# Computed ionisation energy, electron affinity and minimum direct gap for films that contain tellurium

The table lists the ionisation energy, electron affinity and minimum direct gap of 9 films that contain tellurium, as calculated with LDA in VASP.

```
crystal	crystal structure	film	ionisation energy (eV)	electron affinity (eV)	minimum direct gap (eV)
CaTe(110)	rock salt	4.5 Å	4.9	2.797	2.2
Zn2CdHg2Te5(010)	Cm	4.4 Å	5.3	3.597	1.7
Be2Cd2HgTe5(11-20)	R3m	8.6 Å	5.4	3.931	1.5
Hg2TeSe(11-20)	P3m1	4.4 Å	5.4	3.972	1.5
GaAuTe2(11-20)	P3m1	4.4 Å	5.5	4.141	1.8
Cd2TeS(11-20)	P3m1	8.6 Å	5.7	4.241	1.5
MgTe(10-10)	NiAs type	11.0 Å	5.8	4.483	1.6
GaIn3Te4(100)	I-42m	4.1 Å	5.0	4.684	0.5
ScIn3Te2Se2(100)	–	8 Å, Se at the surface	5.7	4.889	1.0
```

In general, the minimum direct gap is smaller where the electron affinity is larger. Not all crystals follow this pattern. For GaAuTe2(11-20), the electron affinity is 4.141 eV and thus larger than the 3.931 eV of Be2Cd2HgTe5(11-20), while the minimum direct gap of GaAuTe2(11-20) (1.8 eV) is larger than that of Be2Cd2HgTe5(11-20) (1.5 eV). The electron affinity is largest for ScIn3Te2Se2(100) and smallest for CaTe(110), with values of 4.889 eV and 2.797 eV respectively.